Degrees of spin polarisation near the Fermi level in crystals of three elements

This table covers 11 crystals of three elements. Its columns give the degrees of spin polarisation near the Fermi level. The numbers come from r2SCAN calculations run in VASP 6.6.1. Before these calculations, the structures were relaxed. The method used for that step was PBEsol. Note the mean atomic mass in the table. It depends only on the formula and is not a calculation result.

| crystal | structure | mean atomic mass (u) | degree of spin polarisation (%) |
|---|---|---|---|
| MnCo2Ni5 | Cmmm | 58.3 | 63.9 |
| NiAuO2 | P6_3/mmc | 71.9 | 92.2 |
| MnCo2Pt5 | Cmmm | 143.5 | 19.8 |
| FeCo2Ni3 | P4mm | 58.3 | 70.3 |
| NbVO4 | P-4m2 | 34.6 | 72.1 |
| Mn2FeNi | P2/m | 56.1 | 1.1 |
| VW4N5 | I4/m | 85.6 | 54.6 |
| TiCo2Sn | Heusler | 71.1 | 99.4 |
| Co3Ni3Cu2 | P-4m2 | 60.0 | 69.6 |
| CoCuPd | P-3m1 | 76.3 | 60.4 |
| Nd2NiSi3 | P-6m2 | 71.9 | 1.6 |

The mean atomic mass does not rise or fall in any clear way with the degree of spin polarisation near the Fermi level. For these crystals, the two seem unrelated. The degree of spin polarisation near the Fermi level is highest for TiCo2Sn. Its value is 99.4 %. The degree of spin polarisation near the Fermi level is lowest for Mn2FeNi. Its value is 1.1 %. Let us compare averages. The 3 crystals that contain manganese have a mean degree of spin polarisation near the Fermi level of 28.3 %. The rest have a mean degree of spin polarisation near the Fermi level of 65.0 %.